The table below lists the net spin moment per atom and density of states near the Fermi level of 10 crystals that contain nickel, all of which were calculated with PBEsol in VASP 6.6.1.

<table>
<tr><th>crystal</th><th>structure</th><th>net moment per atom (μB)</th><th>DOS within 0.2 eV of the Fermi level (states/eV per atom)</th></tr>
<tr><td>Co2Ni4PdPt</td><td>Pmmm</td><td>0.89</td><td>1.448</td></tr>
<tr><td>CoNi2Si</td><td>Heusler</td><td>0.28</td><td>1.245</td></tr>
<tr><td>MnFe5Co2Ni2</td><td>P4/mmm</td><td>1.88</td><td>1.233</td></tr>
<tr><td>Mn3NiO</td><td>P4/mmm</td><td>1.46</td><td>1.173</td></tr>
<tr><td>Co2NiCu2</td><td>Imm2</td><td>0.76</td><td>1.075</td></tr>
<tr><td>CoNi</td><td>NiAs type</td><td>1.15</td><td>1.022</td></tr>
<tr><td>Fe5Co3Ni2</td><td>P4/mmm</td><td>2.00</td><td>0.975</td></tr>
<tr><td>FeCo8Ni</td><td>P3m1</td><td>1.54</td><td>0.952</td></tr>
<tr><td>CoNiGe</td><td>P3m1</td><td>0.05</td><td>0.780</td></tr>
<tr><td>Mn2ZnNi4Ge</td><td>C2/m</td><td>1.00</td><td>0.484</td></tr>
</table>

The density of states near the Fermi level of Co2Ni4PdPt, 1.448 states/eV per atom, is the highest in the set, whereas that of Mn2ZnNi4Ge, 0.484 states/eV per atom, is the lowest. Sorting the crystals by net spin moment per atom does not bring their density of states near the Fermi level into any recognizable order.